### Results for crystals of space group C2/m: formation energy, band gap on the k-point mesh and maximum atomic spin moment

For 9 crystals of space group C2/m, the formation energy, band gap on the k-point mesh and maximum atomic spin moment were calculated with PBE+U, using VASP 6.6.1, and the results are collected in the table. Gaps under 0.1 eV are given as zero. No calculation enters the mean atomic mass, which follows from the composition given by each formula. These results say nothing about whether every crystal listed can be made. Some are known only from calculations.

| crystal | formation energy (eV/atom) | mean atomic mass (u) | gap on the k-point mesh (eV) | max. spin moment of an atom (μB) |
|---|---|---|---|---|
| Gd2Fe17C | -0.027 | 63.8 | 0.0 | 7.1 |
| Fe2CoCu3O6 | -1.105 | 38.1 | 0.0 | 4.2 |
| FeMoPb2O6 | -1.721 | 66.2 | 0.4 | 4.3 |
| La2Mn2SnO9 | -2.575 | 46.5 | 1.0 | 3.2 |
| Na3Mn2PdO6 | -1.726 | 31.8 | 0.0 | 4.3 |
| Cs2NiF5 | -2.540 | 52.4 | 2.3 | 2.3 |
| KMn2Mo2O10 | -1.981 | 33.4 | 0.2 | 3.8 |
| CrOsO4 | -1.808 | 51.0 | 0.0 | 2.8 |
| Na3Cr2CoO6 | -2.026 | 27.3 | 2.3 | 2.9 |

The maximum atomic spin moment spans from 2.3 μB for Cs2NiF5 to 7.1 μB for Gd2Fe17C. The maximum atomic spin moment and the formation energy move mostly in the same direction: a larger maximum atomic spin moment usually goes with a higher formation energy. Compare La2Mn2SnO9 with CrOsO4: although La2Mn2SnO9 has the larger maximum atomic spin moment, 3.2 μB as opposed to 2.8 μB, its formation energy (-2.575 eV/atom) is lower than that of CrOsO4 (-1.808 eV/atom). If only the 3 crystals that contain iron are taken, the mean maximum atomic spin moment is 5.2 μB. For the crystals that remain it is 3.2 μB.